Table of mean nearest-neighbour distance, density, lattice parameter c and formation energy: crystals of space group P2/c that contain silicon

The table below lists the mean nearest-neighbour distance, density, lattice parameter c and formation energy of 9 crystals of space group P2/c that contain silicon, as calculated with PBEsol in GPAW 26.7.0.

```
crystal	mean nearest-neighbour distance (Å)	density (g/cm³)	c (Å)	formation energy (eV/atom)
TiMoSi4	2.50	5.23	5.92	-0.592
TiTaSi4	2.52	6.70	4.77	-0.618
HfWSi4	2.53	9.02	4.83	-0.449
Ti2Si3Ge	2.55	4.90	4.92	-0.617
HfTiSi4	2.56	6.30	4.85	-0.617
ZrTiSi4	2.56	4.62	4.87	-0.641
SrCaSi4	2.58	3.13	7.45	-0.414
Ti2SiGe3	2.59	6.27	4.99	-0.547
ZrHfSi4	2.63	6.60	4.97	-0.640
```

On the whole, the density is lower where the lattice parameter c is larger, though the tendency is not without exceptions. Not every pair fits, however. For Ti2SiGe3 and ZrTiSi4 the lattice parameter c is 4.99 Å and 4.87 Å, and the density is 6.27 g/cm³ and 4.62 g/cm³, so the larger lattice parameter c here goes with the higher density. Compare HfWSi4 and HfTiSi4. Their lattice parameter c is almost equal, at 4.83 Å and 4.85 Å, whereas the density is 9.02 g/cm³ for the one and 6.30 g/cm³ for the other.